In the table, 8 crystals of two elements are given with their densities, which were obtained from PBE calculations in the unnamed plane-wave code. The mean atomic mass is derived from the formula of each crystal rather than calculated.

| crystal | density (g/cm³) | mean atomic mass (u) |
|---|---|---|
| SiC3 (ReO3 type) | 2.1 | 16.03 |
| Mg3B (Fm-3m) | 2.1 | 20.93 |
| BP3 (Aem2) | 1.4 | 25.93 |
| ScAl4 (C2/m) | 2.9 | 30.58 |
| Ti4C3 (Pm-3m) | 4.7 | 32.50 |
| NaCu (rock salt) | 2.8 | 43.27 |
| CdTe3 (I4/mmm) | 6.7 | 123.80 |
| RuOs2 (I4_1/amd) | 16.7 | 160.51 |

Of all crystals in the table, BP3 has the lowest density (1.4 g/cm³) and RuOs2 the highest (16.7 g/cm³). Crystals with a higher density tend to have a higher mean atomic mass as well.

This does not hold for every pair. SiC3 has a higher density than BP3 (2.1 g/cm³ against 1.4 g/cm³), but a lower mean atomic mass (16.03 u against 25.93 u). BP3 is less dense than SiC3 even though its atoms are heavier. This is because they take up more room, with a volume per atom of 29.8 Å³ against 13.0 Å³. Since density is the mean atomic mass divided by the volume per atom, the larger volume outweighs the heavier atoms.